Films that contain hafnium compared by minimum direct gap, electron affinity and ionisation energy

Listed here are 15 films that contain hafnium together with their minimum direct gap, electron affinity and ionisation energy, each obtained from an HSE06@PBE calculation in GPAW 26.7.0. Before these calculations, each structure was relaxed with PBEsol.

```
crystal	crystal structure	film	minimum direct gap (eV)	electron affinity (eV)	ionisation energy (eV)
HfSiC2(11-20)	P3m1	8.2 Å	1.2	2.87	4.015
Hf3Sn3S10O2(110)	–	8 Å, O at the surface	1.7	4.84	6.512
HfSnS4(110)	Imma	7.7 Å	1.8	4.93	6.746
Hf3Sn2O10(100)	–	9 Å, Sn at the surface	2.2	4.81	6.740
Hf3Sn3S4O8(010)	–	7 Å, S at the surface	2.4	5.04	7.282
HfGeO4(100)	Cmmm	13.0 Å	2.8	6.38	9.227
HfSO(001)	P2_13	8.4 Å	3.5	2.46	5.778
HfSnO4(010)	P2_1/c	9.6 Å	4.1	5.01	9.098
BaLaHfBiO6(001)	–	9 Å, Bi at the surface	4.3	2.14	6.351
Hf2In2O7(010)	C2/m	13.5 Å	4.4	3.98	8.252
HfNF(110)	half-Heusler	9.1 Å	4.5	1.50	5.766
HfO2(001)	P4_2/mnm	8.0 Å	4.8	1.66	6.445
ZrHfO4(001)	–	8 Å, O at the surface	5.1	2.41	7.550
Cs2HfCl6(111)	Fm-3m	17.8 Å	5.8	1.97	7.786
Li2HfF6(10-10)	P-31m	17.2 Å	9.8	0.86	10.606
```

Of the crystals in the table, Li2HfF6(10-10) has the largest minimum direct gap, at 9.8 eV, and HfSiC2(11-20) has the smallest, at 1.2 eV. The minimum direct gap and the electron affinity largely move against each other, and a smaller electron affinity is found mostly among the crystals whose minimum direct gap is larger. Not every pair follows it, however. For HfGeO4(100) the minimum direct gap is 2.8 eV and for HfSiC2(11-20) it is 1.2 eV, so HfGeO4(100) has the larger minimum direct gap, but its electron affinity of 6.38 eV is larger than the 2.87 eV found for HfSiC2(11-20). Hf3Sn3S4O8(010) is also an exception when set beside Hf3Sn3S10O2(110), because its minimum direct gap of 2.4 eV is larger than the 1.7 eV of Hf3Sn3S10O2(110) while its electron affinity of 5.04 eV is larger than the 4.84 eV of Hf3Sn3S10O2(110). The 5 crystals that contain tin have a mean minimum direct gap of 2.4 eV, while the remaining ones average 4.6 eV.